Tabulated density and volume per atom for crystals of space group P-3m1 that contain gold

For 8 crystals of space group P-3m1 that contain gold, the density and volume per atom were computed with VASP 6.6.1 using PBE. The values are collected in the table below. Strictly speaking, the mean atomic mass is not an outcome of the calculations but a consequence of the composition given by the formula.

| crystal | density (g/cm³) | mean atomic mass (u) | volume per atom (Å³) |
|---|---|---|---|
| TaAu2Mo2 | 13.4 | 153.36 | 19.01 |
| Au3Br2 | 10.7 | 150.14 | 23.22 |
| Be3Au2 | 10.0 | 84.20 | 14.00 |
| Au3SbS3 | 9.7 | 115.55 | 19.69 |
| Au2TeS3 | 8.6 | 102.95 | 19.85 |
| Au2S3 | 8.0 | 98.02 | 20.40 |
| Au2I3 | 7.9 | 154.93 | 32.76 |
| Y2ScAu | 6.2 | 104.93 | 28.19 |

At the upper end of the volume per atom values stands Au2I3 with 32.76 Å³. The lower end is held by Be3Au2, with 14.00 Å³. Crystals with a higher density tend to have a smaller volume per atom. A comparison of Au3Br2 with Au3SbS3 runs the other way. With 10.7 g/cm³ against 9.7 g/cm³, the density of Au3Br2 is higher, while its volume per atom, 23.22 Å³ against 19.69 Å³, is larger. A larger volume per atom would by itself make Au3Br2 less dense than Au3SbS3. The mean atomic mass, however, is 150.14 u for Au3Br2 and only 115.55 u for Au3SbS3, and because density is mass over volume per atom, the heavier atoms give Au3Br2 the higher density. A close match in density does not guarantee a similar volume per atom. For Au2S3 and Au2I3, the density is 8.0 g/cm³ and 7.9 g/cm³, whereas the volume per atom is 20.40 Å³ and 32.76 Å³.